### Worked example: density and density of states near the Fermi level of crystals of two elements

Here we look at 10 crystals of two elements. Their density and density of states near the Fermi level were calculated with TPSS, using VASP, and are collected in the table. The mean atomic mass in the table is simply derived from the formula of each crystal.

| crystal | structure | mean atomic mass (u) | density (g/cm³) | DOS within 0.2 eV of the Fermi level (states/eV per atom) |
|---|---|---|---|---|
| Ge3Sn | P-4m2 | 84 | 5.24 | 0.06 |
| MnO | wurtzite | 35 | 4.33 | 0.07 |
| YAs | rock salt | 82 | 5.52 | 0.11 |
| SiC | Cm | 20 | 3.14 | 0.11 |
| CaSi2 | CdI2 type | 32 | 2.48 | 0.18 |
| LaH2 | fluorite | 47 | 5.25 | 0.31 |
| TlSb2 | P6/mmm | 149 | 8.65 | 0.50 |
| WN | WC type | 99 | 15.83 | 0.52 |
| CaPt2 | cubic Laves | 143 | 12.66 | 0.71 |
| VRu | CsCl type | 76 | 9.47 | 1.56 |

Crystals with a higher density of states near the Fermi level mostly have a higher density as well. A case that runs against it is CaSi2, whose density of states near the Fermi level of 0.18 states/eV per atom exceeds the 0.06 states/eV per atom of Ge3Sn, while its density of 2.48 g/cm³ is lower than the value for Ge3Sn, 5.24 g/cm³. Looking down the density of states near the Fermi level column, the largest value belongs to VRu (1.56 states/eV per atom) and the smallest to Ge3Sn (0.06 states/eV per atom).